## Mean nearest-neighbour distance and lattice parameter c of crystals with the wurtzite structure

For 15 crystals with the wurtzite structure, the mean nearest-neighbour distance and lattice parameter c below were computed with r2SCAN+rVV10 using VASP.

| crystal | mean nearest-neighbour distance (Å) | c (Å) |
|---|---|---|
| InN | 2.16 | 5.7138 |
| BeS | 2.11 | 5.6570 |
| SnO | 2.17 | 5.3833 |
| TaP | 2.40 | 7.6040 |
| SiGe | 2.40 | 6.4512 |
| AlN | 1.88 | 4.9696 |
| GeC | 1.98 | 5.3189 |
| HS | 1.35 | 6.8604 |
| ZnSe | 2.44 | 6.5548 |
| CdSe | 2.65 | 7.0612 |
| BN | 1.56 | 4.2089 |
| BS | 1.90 | 4.5807 |
| GaN | 1.95 | 5.1802 |
| InP | 2.55 | 6.8232 |
| BP | 1.95 | 5.2848 |

The mean nearest-neighbour distance ranges from 1.35 Å for HS to 2.65 Å for CdSe. Where the lattice parameter c is larger, the mean nearest-neighbour distance tends to be larger too. HS goes against this: its lattice parameter c is larger than that of SnO (6.8604 Å against 5.3833 Å), yet its mean nearest-neighbour distance is smaller (1.35 Å against 2.17 Å). The lattice parameter c hardly separates HS (6.8604 Å) from InP (6.8232 Å), but the mean nearest-neighbour distance does: 1.35 Å against 2.55 Å.